**Films that contain chromium: maximum atomic spin moment and mean nearest-neighbour distance**

Each row is one of 6 films that contain chromium, with its calculated maximum atomic spin moment and mean nearest-neighbour distance. The method was PBE, and the program was SIESTA.

```
crystal        crystal structure                    film  max. spin moment of an atom (μB)  mean nearest-neighbour distance (Å)
CrAu4(110)                  I4/m                   9.2 Å                              3.97                                2.821
KCrS2(11-20)                R-3m                   5.4 Å                              3.09                                2.508
CrF2(001)                 P2_1/c                   7.1 Å                              3.85                                1.976
Cr5Se4O6(001)                  –  7 Å, Se at the surface                              2.72                                1.932
Cr5S4O6(001)                   –   7 Å, S at the surface                              2.73                                1.887
CrO2(001)                      –   7 Å, O at the surface                              2.71                                1.777
```

Where the mean nearest-neighbour distance is larger, the maximum atomic spin moment is mostly larger too. Compare KCrS2(11-20) with CrF2(001). The mean nearest-neighbour distance is 2.508 Å for KCrS2(11-20) and 1.976 Å for CrF2(001). The maximum atomic spin moment is 3.09 μB and 3.85 μB. So KCrS2(11-20) has the larger mean nearest-neighbour distance and yet the smaller maximum atomic spin moment. CrAu4(110) has the largest mean nearest-neighbour distance in the table, 2.821 Å. CrO2(001) has the smallest mean nearest-neighbour distance, 1.777 Å.